Here we compare 11 crystals that contain cadmium. We calculate their Debye temperature, minimum optical phonon frequency, volume per atom and maximum zone-centre phonon frequency without LO shift with MACE-MPA-0+D3(BJ), using MACE.

\begin{tabular}{lrrrrr}
\hline
crystal & structure & elastic Debye temperature (K) & min. optical phonon at Γ (cm⁻¹) & volume per atom (Å³) & max. phonon at Γ, no LO shift (cm⁻¹) \\
\hline
ZnIn4CdO8 & F-43m & 377.86 & 74.23 & 13.593 & 612.92 \\
Zn3Cd5Se8 & Cm & 188.15 & 24.74 & 26.417 & 222.14 \\
ZnCdHgTe3 & Cm & 155.76 & 27.21 & 32.829 & 174.60 \\
Zn4CdTeSe4 & Imm2 & 213.97 & 24.71 & 24.985 & 231.38 \\
Zn2Be3Cd2Te7 & R3m & 208.68 & 17.08 & 27.264 & 492.41 \\
LiAlCd2Te4 & I-42m & 161.24 & 36.98 & 31.905 & 335.49 \\
MgZnCdSe3 & P3m1 & 209.98 & 30.41 & 25.864 & 309.21 \\
MgZn3CdO5 & R3m & 365.09 & 42.68 & 12.890 & 566.18 \\
Cd3Hg3Se5S & P3m1 & 139.28 & 14.55 & 28.685 & 252.05 \\
La2MnCdO6 & R-3 & 261.83 & 82.24 & 13.054 & 603.99 \\
BeCdSeS & P3m1 & 282.00 & 64.96 & 20.980 & 539.97 \\
\hline
\end{tabular}

We find the largest volume per atom for ZnCdHgTe3, at 32.829 Å³, and the smallest volume per atom for MgZn3CdO5, at 12.890 Å³. The Debye temperature and the volume per atom mostly move in opposite directions in this table. Compare ZnIn4CdO8 and MgZn3CdO5. The Debye temperature of ZnIn4CdO8 is higher, 377.86 K against 365.09 K, but its volume per atom is larger: 13.593 Å³ against 12.890 Å³. The mean volume per atom comes to 13.179 Å³ for the 3 crystals that contain oxygen, against 27.366 Å³ for the rest. Whether all of these crystals can be made remains open, since calculations of this kind do not settle it. Some exist only on paper.